**Crystals of space group I4/mmm that contain fluorine: density and volume per atom**

We calculate the density and volume per atom of 11 crystals of space group I4/mmm that contain fluorine with PBE in VASP and collect the values in the table below. The mean atomic mass is not a result of the calculations but follows from the formula.

```
crystal,mean atomic mass (u),density (g/cm³),volume per atom (Å³)
Li3F2,12,1.8,10.95
Al3Si2F,26,2.2,19.65
Si2GeF4,29,3.4,14.33
Sc2SiF2,31,3.6,14.42
BeAg2F4,43,5.2,13.70
SnF3,44,5.0,14.61
Ni3F,49,7.3,11.14
Y2Si2F,51,4.3,19.59
WF3,60,9.8,10.25
HfF2,72,9.5,12.59
HoAuF4,73,7.5,16.26
```

Crystals with a higher mean atomic mass mostly have a higher density as well. Y2Si2F and BeAg2F4 go against this tendency: Y2Si2F has the higher mean atomic mass (51 u against 43 u), yet its density is lower (4.3 g/cm³ against 5.2 g/cm³). Why is Y2Si2F less dense despite its heavier atoms? Each atom of Y2Si2F occupies 19.59 Å³, while an atom of BeAg2F4 occupies 13.70 Å³, and this larger volume outweighs the higher mass. Li3F2 shows the lowest density, 1.8 g/cm³, and WF3 the highest, 9.8 g/cm³. Crystals that contain silicon (4 of them) reach a mean density of 3.4 g/cm³, against 6.6 g/cm³ for the rest.

With PBE, volumes usually turn out slightly larger than measured, so the densities fall slightly short.